# Distance to the site's neighbours and change in volume per atom for a set of point defects in crystals that contain sodium

For this exercise we took 10 point defects in crystals that contain sodium and calculated their distance to the site's neighbours and change in volume per atom with r2SCAN, using the unnamed code. The results are in the table.

```
crystal      crystal structure                      defect  mean distance to neighbours (Å)  change in volume (%)
Ba2NaTa3O9               P-3m1   N-doped, cell of 30 atoms                           1.9439                   0.3
KNaMg2F6                P4/mmm                     8.33% O                           1.9942                   1.1
Na2In3AgS6                C2/m  As-doped, cell of 36 atoms                           2.7875                   0.8
Na2Cu4S3                  C2/m                    8.33% As                           2.3389                   1.4
Na6ZnSn2                  C2/m                      25% Sb                           2.6188                  -0.9
KNaLi6Pb2O8                 P1  Cd-doped, cell of 36 atoms                           2.1692                   3.9
NaHO                    P2_1/m                      25% Ba                           2.8178                  62.0
NaNO3                     R-3c  Ge-doped, cell of 30 atoms                           1.6882                   4.5
NaSnP                   P6_3mc  Al-doped, cell of 24 atoms                           2.3936                  -1.7
NaScBi2Sb2                Amm2                      25% Pb                           3.3114                   0.4
```

We also compared the change in volume per atom with the distance to the site's neighbours, but in this table the two showed no clear relation. Averaged over the 4 crystals that contain oxygen, the distance to the site's neighbours was 2.1548 Å. Averaged over the others, it was 2.5741 Å. The distance to the site's neighbours was largest for NaScBi2Sb2 with 25% Pb at 3.3114 Å and smallest for Ge-doped NaNO3 at 1.6882 Å.